# Minimum direct gap and surface energy of films that contain arsenic

Computed with PBEsol (VASP 6.6.1): minimum direct gap and surface energy for 17 films that contain arsenic.

| crystal | crystal structure | film | minimum direct gap (eV) | surface energy (J/m²) |
|---|---|---|---|---|
| GaInAs2(100) | Pmn2_1 | 6.2 Å | 0.45 | 0.63 |
| Al2InAs3(11-20) | P3m1 | 6.2 Å | 0.50 | 0.72 |
| In6SbAs2P3(10-10) | P31m | 19.2 Å | 0.51 | 0.50 |
| Ga2In2SbAs3(010) | Cm | 10.6 Å | 0.64 | 0.50 |
| In3SbAsP(010) | Imm2 | 8.7 Å | 0.64 | 0.51 |
| AlGa2As3(100) | Imm2 | 6.0 Å | 0.73 | 0.78 |
| Al2GaBSb2As2(010) | Cm | 10.0 Å | 0.80 | 0.63 |
| Tl3AsSe3(11-20) | R3m | 14.7 Å | 0.83 | 0.26 |
| GaIn4SbAs4(11-20) | R3m | 8.6 Å | 0.83 | 0.53 |
| ScAlIn2As4(11-20) | P3m1 | 6.3 Å | 0.96 | 0.62 |
| AlGa2In3As3P3(010) | Cm | 12.2 Å | 1.13 | 0.53 |
| AlInAsP(11-20) | R3m | 12.2 Å | 1.28 | 0.62 |
| Ga5SbAs4(100) | Imm2 | 4.1 Å | 1.42 | 0.53 |
| Al2Ga3Sb2As3(11-20) | R3m | 4.1 Å | 1.56 | 0.51 |
| AlInSbAs(11-20) | P3m1 | 4.3 Å | 1.67 | 0.47 |
| Al3As2P(100) | I-4m2 | 4.0 Å | 2.06 | 0.71 |
| AlAsN2O(010) | Cc | 11.6 Å | 2.18 | 1.56 |

I see no consistent link between the minimum direct gap and the surface energy in these data. For the 10 entries that contain aluminium, the minimum direct gap averages 1.29 eV. The remaining ones average 0.76 eV. The minimum direct gap ranges from 0.45 eV for GaInAs2(100) to 2.18 eV for AlAsN2O(010).